For 6 bromine-doped crystals that contain oxygen, the table reports the maximum gap near the Fermi level, distance to the site's neighbours and change in volume per atom as calculated with r2SCAN+rVV10 in the unnamed plane-wave code.

| crystal | crystal structure | defect | max. gap near the Fermi level (eV) | mean distance to neighbours (Å) | change in volume (%) |
|---|---|---|---|---|---|
| NiO | rock salt | Br-doped, cell of 32 atoms | 0.3 | 2.3088 | 5.4 |
| LiNbO2 | P6_3/mmc | Br-doped, cell of 32 atoms | 0.4 | 2.9685 | 26.6 |
| CrIn2TeO8 | Cmmm | Br-doped, cell of 24 atoms | 0.7 | 2.3150 | 5.3 |
| AlWO4 | C2/m | Br-doped, cell of 36 atoms | 1.0 | 2.3496 | 5.3 |
| SrTiO3 | cubic perovskite | Br-doped, cell of 40 atoms | 2.2 | 2.3218 | 4.8 |
| Ba4Zr3O10 | I4/mmm | Br-doped, cell of 34 atoms | 3.7 | 2.8395 | 4.2 |

- The table places Br-doped LiNbO2 at the top in change in volume per atom with 26.6 % and Br-doped Ba4Zr3O10 at the bottom with 4.2 %.
- Crystals with a larger change in volume per atom tend to have a smaller maximum gap near the Fermi level, though not in every case.
- One exception involves Br-doped LiNbO2 and Br-doped NiO. The change in volume per atom of Br-doped LiNbO2 (26.6 %) exceeds that of Br-doped NiO (5.4 %), while its maximum gap near the Fermi level (0.4 eV) is larger than that of Br-doped NiO (0.3 eV).